Using GPAW with local orbitals with LDA, we computed the densities of states near the Fermi level of 10 crystals that contain selenium. The results are listed in the table. Before these calculations, all structures had been relaxed with PBE+D3(BJ). The mean atomic mass followed from the formula and was therefore not one of the calculated results. The calculations did not establish whether all of the crystals can be synthesised, and some of them are known only on paper.

```
crystal,DOS within 0.2 eV of the Fermi level (states/eV per atom),mean atomic mass (u)
HfTaSe2S2 (Pm),0.35,96.92
ReTeSe (P-6m2),0.97,130.93
ZrHfSe6 (Pm),0.17,92.94
TiSnSe2S2 (P2/m),0.27,64.77
CuSbSe2 (Pmn2_1),0.30,85.81
TaWSe2S2 (P3m1),0.43,97.81
TaSnSe4 (P2/m),0.44,102.59
TaWSe2S2 (P-6m2),0.44,97.81
TaBiSe2S2 (P3m1),0.71,102.00
TiReSe4 (P-6m2),0.74,91.66
```

ReTeSe had the highest density of states near the Fermi level of all the crystals, 0.97 states/eV per atom, whereas the density of states near the Fermi level of ZrHfSe6 was the lowest, 0.17 states/eV per atom. When the crystals were compared, those with a higher density of states near the Fermi level mostly also had a higher mean atomic mass. This did not hold for TiReSe4 and TaWSe2S2 (P3m1). The density of states near the Fermi level of TiReSe4 was higher, 0.74 states/eV per atom against 0.43 states/eV per atom, yet its mean atomic mass was lower, 91.66 u against 97.81 u.